Computed electron affinity, minimum direct gap and ionisation energy of films that contain magnesium

Using GPAW at the HSE06@PBE level, we obtain the electron affinity, minimum direct gap and ionisation energy of 11 films that contain magnesium, listed in the table. The structures come from a prior relaxation with PBEsol.

```
crystal          crystal structure    film  electron affinity (eV)  minimum direct gap (eV)  ionisation energy (eV)
MgF2(100)                   rutile   4.6 Å                    2.59                      8.8                    11.3
MgTa2O6(001)              P4_2/mnm  18.4 Å                    4.07                      4.7                     8.8
MgZn2O3(001)                  Immm  18.0 Å                    4.50                      2.6                     7.1
MgZn2S3(100)                 I-4m2   7.7 Å                    3.18                      3.9                     7.0
MgCd2O3(11-20)                P3m1   6.9 Å                    4.50                      2.4                     6.9
MgO2(11-20)                   R-3m   6.3 Å                    1.74                      4.4                     6.2
Mg2HgTe2Se(100)               Imm2   9.0 Å                    3.67                      2.2                     5.9
MgZnTe2(11-20)                 R3m   6.6 Å                    3.34                      2.8                     5.9
Mg2AsI(11-20)                  R3m   4.4 Å                    3.10                      2.9                     5.7
MgZnO2(10-10)                 R-3m   4.3 Å                    3.01                      2.5                     5.5
CaMg2Bi2(11-20)              P-3m1   7.1 Å                    3.56                      0.9                     4.4
```

The minimum direct gap and the ionisation energy tend to move together: where the minimum direct gap is larger, the ionisation energy is usually higher too. Mg2AsI(11-20) departs from this tendency. Its minimum direct gap is larger than that of MgCd2O3(11-20) (2.9 eV against 2.4 eV), but its ionisation energy is lower (5.7 eV against 6.9 eV).